### Computed substitution energy and density of states near the Fermi level across lanthanum-doped crystals

The table lists substitution energy and density of states near the Fermi level for 13 lanthanum-doped crystals. All values were calculated with PBEsol in the unnamed plane-wave code.

```json
[
  {"crystal": "YP", "crystal structure": "rock salt", "defect": "La-doped, cell of 32 atoms", "substitution energy (eV)": 0.5, "DOS within 0.4 eV of the Fermi level (states/eV per atom)": 0.120},
  {"crystal": "Ca3As2P", "crystal structure": "P-62m", "defect": "La-doped, cell of 36 atoms", "substitution energy (eV)": -0.4, "DOS within 0.4 eV of the Fermi level (states/eV per atom)": 0.147},
  {"crystal": "TaIrO4", "crystal structure": "Pmn2_1", "defect": "La-doped, cell of 24 atoms", "substitution energy (eV)": -1.8, "DOS within 0.4 eV of the Fermi level (states/eV per atom)": 0.270},
  {"crystal": "ThWB4", "crystal structure": "Cmmm", "defect": "La-doped, cell of 24 atoms", "substitution energy (eV)": 0.5, "DOS within 0.4 eV of the Fermi level (states/eV per atom)": 0.281},
  {"crystal": "CaCu2O3", "crystal structure": "Pmmn", "defect": "La-doped, cell of 48 atoms", "substitution energy (eV)": -1.4, "DOS within 0.4 eV of the Fermi level (states/eV per atom)": 0.312},
  {"crystal": "TaWS4", "crystal structure": "–", "defect": "La-doped, sheet, cell of 36 atoms", "substitution energy (eV)": 1.6, "DOS within 0.4 eV of the Fermi level (states/eV per atom)": 0.369},
  {"crystal": "SrPt2Si", "crystal structure": "P6_222", "defect": "La-doped, cell of 36 atoms", "substitution energy (eV)": -0.6, "DOS within 0.4 eV of the Fermi level (states/eV per atom)": 0.399},
  {"crystal": "WN", "crystal structure": "WC type", "defect": "La-doped, cell of 36 atoms", "substitution energy (eV)": 0.0, "DOS within 0.4 eV of the Fermi level (states/eV per atom)": 0.405},
  {"crystal": "SrPt3P", "crystal structure": "P4/nmm", "defect": "La-doped, cell of 30 atoms", "substitution energy (eV)": -1.1, "DOS within 0.4 eV of the Fermi level (states/eV per atom)": 0.418},
  {"crystal": "MoN", "crystal structure": "P6_3mc", "defect": "La-doped, cell of 32 atoms", "substitution energy (eV)": 2.4, "DOS within 0.4 eV of the Fermi level (states/eV per atom)": 0.461},
  {"crystal": "Ba3Al3Ga2", "crystal structure": "P6_3/mmc", "defect": "La-doped, cell of 32 atoms", "substitution energy (eV)": -0.5, "DOS within 0.4 eV of the Fermi level (states/eV per atom)": 0.469},
  {"crystal": "ThPt2", "crystal structure": "cubic Laves", "defect": "La-doped, cell of 24 atoms", "substitution energy (eV)": -0.1, "DOS within 0.4 eV of the Fermi level (states/eV per atom)": 0.733},
  {"crystal": "Ac2ZnPb", "crystal structure": "Heusler", "defect": "La-doped, cell of 32 atoms", "substitution energy (eV)": -0.1, "DOS within 0.4 eV of the Fermi level (states/eV per atom)": 0.899}
]
```

Compare substitution energy with density of states near the Fermi level. No clear pattern emerges in this table. The defects are neutral. Their energies are for atoms exchanged with the pure elements.